**Calculated density of states near the Fermi level, density and mean nearest-neighbour distance of crystals of space group R-3m**

For 9 crystals of space group R-3m, the density of states near the Fermi level, density and mean nearest-neighbour distance have been calculated with LDA, using VASP 6.6.1. The results are collected in the table below.

```
crystal   DOS within 0.2 eV of the Fermi level (states/eV per atom)  density (g/cm³)  mean nearest-neighbour distance (Å)
Si2CN                                                          0.15            3.967                               2.0337
Ti4NbN5                                                        0.38            6.289                               2.0962
ZrCrN2                                                         0.25            7.242                               2.1144
YHfN2                                                          0.21            9.946                               2.2742
AlNiCu6                                                        0.40            8.680                               2.4135
NiCu                                                           0.80            9.741                               2.4445
Mg2Cu3Ag                                                       0.40            6.604                               2.6018
ZnAu                                                           0.30           14.319                               2.6998
MgZrBi2                                                        0.45            8.407                               2.9761
```

Crystals with a higher density of states near the Fermi level tend to have a larger mean nearest-neighbour distance as well, although the relation is not strict. AlNiCu6 and ZnAu form an exception: the higher density of states near the Fermi level belongs to AlNiCu6 (0.40 states/eV per atom, compared with 0.30 states/eV per atom), whereas its mean nearest-neighbour distance (2.4135 Å) is smaller than that of ZnAu (2.6998 Å). A further exception is found for Ti4NbN5 and YHfN2. The density of states near the Fermi level of Ti4NbN5 is higher (0.38 states/eV per atom against 0.21 states/eV per atom), yet its mean nearest-neighbour distance is smaller than that of YHfN2 (2.0962 Å against 2.2742 Å).